# The density of states near the Fermi level and Fermi velocity of crystals with the half-Heusler structure

For 15 crystals with the half-Heusler structure, the table gives the density of states near the Fermi level and Fermi velocity as PBE calculations in FLEUR yield them. Before these calculations, the crystal structures had been relaxed with PBEsol. The calculations play no part in the mean atomic mass, which the formula already gives.

```json
[
  {"crystal": "NbPtSi", "mean atomic mass (u)": 105, "DOS within 0.2 eV of the Fermi level (states/eV per atom)": 1.319, "mean Fermi velocity (×10⁵ m/s)": 2.30},
  {"crystal": "InCuPt", "mean atomic mass (u)": 124, "DOS within 0.2 eV of the Fermi level (states/eV per atom)": 0.401, "mean Fermi velocity (×10⁵ m/s)": 9.61},
  {"crystal": "GaCuPt", "mean atomic mass (u)": 109, "DOS within 0.2 eV of the Fermi level (states/eV per atom)": 0.416, "mean Fermi velocity (×10⁵ m/s)": 9.13},
  {"crystal": "IrMoSi", "mean atomic mass (u)": 105, "DOS within 0.2 eV of the Fermi level (states/eV per atom)": 0.717, "mean Fermi velocity (×10⁵ m/s)": 3.90},
  {"crystal": "CoSiGe", "mean atomic mass (u)": 53, "DOS within 0.2 eV of the Fermi level (states/eV per atom)": 0.421, "mean Fermi velocity (×10⁵ m/s)": 6.58},
  {"crystal": "DyPtBi", "mean atomic mass (u)": 189, "DOS within 0.2 eV of the Fermi level (states/eV per atom)": 5.219, "mean Fermi velocity (×10⁵ m/s)": 0.29},
  {"crystal": "AlCuAg", "mean atomic mass (u)": 66, "DOS within 0.2 eV of the Fermi level (states/eV per atom)": 0.381, "mean Fermi velocity (×10⁵ m/s)": 11.45},
  {"crystal": "AlCuPt", "mean atomic mass (u)": 95, "DOS within 0.2 eV of the Fermi level (states/eV per atom)": 0.406, "mean Fermi velocity (×10⁵ m/s)": 8.97},
  {"crystal": "MnPtP", "mean atomic mass (u)": 94, "DOS within 0.2 eV of the Fermi level (states/eV per atom)": 0.333, "mean Fermi velocity (×10⁵ m/s)": 5.29},
  {"crystal": "InAgAu", "mean atomic mass (u)": 140, "DOS within 0.2 eV of the Fermi level (states/eV per atom)": 0.390, "mean Fermi velocity (×10⁵ m/s)": 11.24},
  {"crystal": "TaNiSi", "mean atomic mass (u)": 89, "DOS within 0.2 eV of the Fermi level (states/eV per atom)": 0.711, "mean Fermi velocity (×10⁵ m/s)": 3.90},
  {"crystal": "InCuAg", "mean atomic mass (u)": 95, "DOS within 0.2 eV of the Fermi level (states/eV per atom)": 0.375, "mean Fermi velocity (×10⁵ m/s)": 11.78},
  {"crystal": "TiRuSb", "mean atomic mass (u)": 90, "DOS within 0.2 eV of the Fermi level (states/eV per atom)": 1.446, "mean Fermi velocity (×10⁵ m/s)": 2.32},
  {"crystal": "HoNiSb", "mean atomic mass (u)": 115, "DOS within 0.2 eV of the Fermi level (states/eV per atom)": 5.766, "mean Fermi velocity (×10⁵ m/s)": 0.28},
  {"crystal": "MnPtSb", "mean atomic mass (u)": 124, "DOS within 0.2 eV of the Fermi level (states/eV per atom)": 0.261, "mean Fermi velocity (×10⁵ m/s)": 7.86}
]
```

Crystals with a higher Fermi velocity tend to have a lower density of states near the Fermi level. InCuPt and MnPtP run against this trend: InCuPt has the higher Fermi velocity (9.61 ×10⁵ m/s against 5.29 ×10⁵ m/s), yet its density of states near the Fermi level is higher, 0.401 states/eV per atom against 0.333 states/eV per atom.